Please find below the surface energy and mean nearest-neighbour distance of 8 films with (10-10) faces, which I calculated with PBEsol in VASP 6.6.1.

```
crystal,crystal structure,film,surface energy (J/m²),mean nearest-neighbour distance (Å)
Zr(10-10),hcp,11.0 Å,1.8,3.11
YMg2(10-10),P6_3/mmc,15.6 Å,1.0,3.10
NiCuSb2(10-10),P-3m1,3.5 Å,0.7,2.52
CoCuSn2(10-10),P-3m1,13.8 Å,1.2,2.51
Al2Cu(10-10),P-3m1,7.4 Å,1.2,2.46
NiCu(10-10),R-3m,3.6 Å,2.3,2.38
NbN(10-10),NiAs type,10.1 Å,2.3,2.17
CuO(10-10),wurtzite,10.6 Å,0.6,1.88
```

The mean nearest-neighbour distance ranges from 1.88 Å for CuO(10-10) to 3.11 Å for Zr(10-10). As far as this table shows, the surface energy gives no clear indication of the mean nearest-neighbour distance.